The table lists formation energy and mean nearest-neighbour distance for 8 crystals that contain mercury, calculated with r2SCAN in VASP 6.6.1.

| crystal | structure | formation energy (eV/atom) | mean nearest-neighbour distance (Å) |
|---|---|---|---|
| AuHg3 | Pm-3n | 0.11 | 2.90 |
| Hg3Te2Se | C222_1 | -0.20 | 2.74 |
| CdHg2Te3 | P3m1 | -0.31 | 2.84 |
| CdHg3S4 | R3m | -0.34 | 2.56 |
| Cd2Hg3Te4Se | C2 | -0.36 | 2.76 |
| Cd4Hg2Se3S3 | P-3m1 | -0.45 | 2.78 |
| AgHgSCl | Pmma | -0.46 | 2.50 |
| Zn2Hg2SeS3 | P3m1 | -0.53 | 2.44 |

As a rule, though not without exceptions, a crystal with a higher formation energy also has a larger mean nearest-neighbour distance. Hg3Te2Se and Cd4Hg2Se3S3 run against this: Hg3Te2Se has the higher formation energy (-0.20 eV/atom against -0.45 eV/atom), yet its mean nearest-neighbour distance is smaller, 2.74 Å against 2.78 Å. Of all entries, AuHg3 has the largest mean nearest-neighbour distance at 2.90 Å, while Zn2Hg2SeS3 has the smallest at 2.44 Å.